For 7 point defects in crystals that contain niobium, the density of states near the Fermi level and distance to the site's neighbours given here come from r2SCAN calculations run in VASP.

```
crystal     crystal structure                      defect  DOS within 0.4 eV of the Fermi level (states/eV per atom)  mean distance to neighbours (Å)
Nb4InC3              P6_3/mmc                    4.17% Zr                                                      0.260                            2.297
HfTa2Nb3N6               Amm2  Zr-doped, cell of 24 atoms                                                      0.286                            2.272
TaNbMo2P4                Amm2  Pb-doped, cell of 24 atoms                                                      0.425                            2.698
TaNbCN                   P3m1                       25% O                                                      0.431                            2.287
NbReSi                  P-62m                    11.1% Ge                                                      0.449                            2.572
NbCr2             cubic Laves  Zr-doped, cell of 24 atoms                                                      0.961                            2.917
NbMo                CsCl type                      25% Hf                                                      0.963                            2.803
```

A larger distance to the site's neighbours generally goes with a higher density of states near the Fermi level across these crystals. The tendency does not hold for Nb4InC3 with 4.17% Zr and Zr-doped HfTa2Nb3N6. With a larger distance to the site's neighbours (2.297 Å against 2.272 Å), Nb4InC3 with 4.17% Zr still has a lower density of states near the Fermi level (0.260 states/eV per atom against 0.286 states/eV per atom). The densities of states near the Fermi level span 0.260 states/eV per atom (Nb4InC3 with 4.17% Zr) to 0.963 states/eV per atom (NbMo with 25% Hf). The mean density of states near the Fermi level is 0.381 states/eV per atom for the 3 crystals that contain tantalum and 0.658 states/eV per atom for all others.